## Calculated maximum atomic spin moment and maximum gap near the Fermi level for point defects in crystals that contain tantalum

This page collects the maximum atomic spin moment and maximum gap near the Fermi level of 10 point defects in crystals that contain tantalum, as calculated with HSE06@PBE in GPAW. Before these calculations, all structures had been relaxed using PBE.

| crystal | crystal structure | defect | max. spin moment of an atom (μB) | max. gap near the Fermi level (eV) |
|---|---|---|---|---|
| Ba2LaTaO6 | R-3 | 8.33% N | 0.3 | 1.954 |
| Ta2O5 | Cmmm | N-doped, +1.5% biaxial strain in the (001) plane, cell of 28 atoms | 0.3 | 2.709 |
| LaTaO4 | P2_1/c | Mo-doped, cell of 24 atoms | 0.7 | 2.573 |
| LiTaO3 | R3c | Hg-doped, cell of 40 atoms | 0.4 | 3.550 |
| LiTaNbAgO6 | C2 | Nb interstitial, cell of 31 atoms | 0.4 | 2.097 |
| Na2TaNbO6 | R3 | Ta interstitial, cell of 41 atoms | 0.5 | 3.393 |
| Sr4TaAlO8 | C2/m | 12.5% N | 0.3 | 2.319 |
| MgTa2O6 | P4_2/mnm | Mo-doped, cell of 36 atoms | 0.8 | 1.824 |
| Y2TaNbO8 | C2 | 6.25% N | 0.2 | 2.967 |
| Y3TaO7 | Cmcm | 16.7% Zr | 0.5 | 3.550 |

Across these crystals, the maximum gap near the Fermi level and the maximum atomic spin moment do not appear to be related in any obvious way. Of all the entries, Mo-doped MgTa2O6 comes out with the largest maximum atomic spin moment (0.8 μB) and Y2TaNbO8 with 6.25% N with the smallest maximum atomic spin moment (0.2 μB).